Computed mean nearest-neighbour distance, elastic constant C13 and Young's modulus of crystals of space group P-4m2

The mean nearest-neighbour distance, elastic constant C13 and Young's modulus shown here were obtained from MACE-MPA-0+D3(BJ) calculations in MACE 0.3.16 for 10 crystals of space group P-4m2.

```
crystal     mean nearest-neighbour distance (Å)  C13 (GPa)  Young's modulus (GPa)
In2SbP                                    2.648      45.81                  49.66
GaAlSb2                                   2.654      47.32                  68.18
GaIn3As2P2                                2.534      56.26                  69.20
In2CuAgS4                                 2.421      56.59                  48.07
GaAlAs2                                   2.453      65.80                  93.23
AlBP2                                     2.080      72.11                 108.25
Al2GaInP4                                 2.391      73.69                 104.71
GaAlP2                                    2.359      75.24                 110.05
YInN2                                     2.222      88.54                  76.37
YGaN2                                     2.073     108.97                  73.19
```

Crystals with a higher elastic constant C13 tended to have a smaller mean nearest-neighbour distance. This did not hold for GaAlP2 and AlBP2. The elastic constant C13 of GaAlP2 was higher, 75.24 GPa against 72.11 GPa, yet its mean nearest-neighbour distance was larger, 2.359 Å against 2.080 Å.

GaAlSb2 had the largest mean nearest-neighbour distance of all the crystals, 2.654 Å, whereas the mean nearest-neighbour distance of YGaN2 was the smallest, 2.073 Å. Going down the group in the series GaAlP2 2.359 Å, GaAlAs2 2.453 Å, GaAlSb2 2.654 Å, the mean nearest-neighbour distance rose each time.